### Point defects in crystals that contain nitrogen: maximum atomic spin moment and distance to the site's neighbours

Below are the maximum atomic spin moment and distance to the site's neighbours of 13 point defects in crystals that contain nitrogen. They were calculated with PBEsol. The program was VASP 6.6.1.

```
crystal       crystal structure                                                            defect  max. spin moment of an atom (μB)  mean distance to neighbours (Å)
Si2GeN4                      Pm                                                           4.17% C                              0.36                             1.83
AlBN2                      C222  C-doped, +3% biaxial strain in the (110) plane, cell of 32 atoms                              0.20                             1.69
Si3N4                     Fd-3m                                                          16.7% Fe                              1.72                             1.93
Al3InN4                      Pm                                                           6.25% C                              0.27                             2.02
Mg4Si2GeSnN8                 P1                                        Ga-doped, cell of 32 atoms                              0.14                             1.93
YAlN2                      R-3m                                        Hg-doped, cell of 28 atoms                              0.09                             2.40
ZrHfVN3                    P3m1                                        Ti-doped, cell of 24 atoms                              0.64                             2.19
AlGa2N3                   I-4m2                                        Ge-doped, cell of 30 atoms                              0.24                             2.28
TiCrN2                   P4/mmm                                        Mn-doped, cell of 32 atoms                              2.77                             2.08
WMoN2                      Pmm2                                        Cr-doped, cell of 32 atoms                              1.78                             2.17
HfGe5N8                     I-4                                        In-doped, cell of 28 atoms                              0.08                             2.13
MnN2O6                     Pa-3                                        Fe-doped, cell of 36 atoms                              4.48                             2.09
La2Si3N4O3              P-42_1m                                                           16.7% B                              0.14                             1.59
```

Sorting these crystals by distance to the site's neighbours gives no clear pattern in the maximum atomic spin moment. Of the crystals in the table, 4 contain silicon. For these, the distance to the site's neighbours averages 1.82 Å. For the rest, it averages 2.12 Å.